## Computed band gaps of crystals of space group Pm

Using GPAW with HSE06@PBE, the band gaps were calculated for 8 crystals of space group Pm, and the table below presents them side by side. The structures used here were not relaxed with the same method but had been relaxed beforehand with PBE. Unlike the other columns, the mean atomic mass is not computed from the calculations. It is fixed by the formula alone.

| crystal | band gap (eV) | mean atomic mass (u) |
|---|---|---|
| Li6WSiO8 | 5.264 | 23.85 |
| ZrHfSi2O8 | 6.274 | 37.82 |
| YAlGa2N4 | 2.376 | 38.92 |
| Lu2Y2N3F3 | 3.107 | 62.68 |
| Hf5GeN8 | 2.324 | 76.94 |
| ZnCd3Se3S | 1.481 | 83.95 |
| BiSbTe2Se | 0.597 | 132.98 |
| Bi2Sb2Te5Se | 0.825 | 137.85 |

A general trend links the two properties, in that a larger band gap usually comes with a lower mean atomic mass. A counterexample is provided by ZrHfSi2O8, whose band gap of 6.274 eV is larger than the 5.264 eV of Li6WSiO8, while its mean atomic mass (37.82 u) is nevertheless higher than the 23.85 u of Li6WSiO8. The band gap ranges from 0.597 eV for BiSbTe2Se up to 6.274 eV for ZrHfSi2O8, so these two crystals mark the smallest and the largest band gap in the table.